The following table gathers calculated volume per atom, density and density of states near the Fermi level for 8 crystals of space group Fmmm. The calculations were performed in GPAW at the r2SCAN level. It should be borne in mind that the mean atomic mass follows from the formula rather than from the calculations.

```
crystal   volume per atom (Å³)  mean atomic mass (u)  density (g/cm³)  DOS within 0.2 eV of the Fermi level (states/eV per atom)
GeSn                      23.3                 95.67              6.8                                                      0.340
FeCoB                      8.9                 41.86              7.8                                                      0.518
Sc2PCl                    20.3                 39.08              3.2                                                      0.686
Ti4Si3Ge                  14.8                 43.54              4.9                                                      0.560
Pb2TeS                    29.0                143.51              8.2                                                      0.165
ScNbSi                    17.6                 55.32              5.2                                                      0.467
Al2TeS                    25.7                 53.41              3.5                                                      0.102
FePtB                     11.1                 87.25             13.1                                                      0.374
```

The extremes of density of states near the Fermi level are found in Sc2PCl (0.686 states/eV per atom) and Al2TeS (0.102 states/eV per atom). In most cases, the crystal with the higher mean atomic mass of a given pair is the one with the lower density of states near the Fermi level. The tendency does not hold for GeSn and Al2TeS. Although the mean atomic mass of GeSn is higher (95.67 u as against 53.41 u), its density of states near the Fermi level of 0.340 states/eV per atom is higher than the 0.102 states/eV per atom of Al2TeS.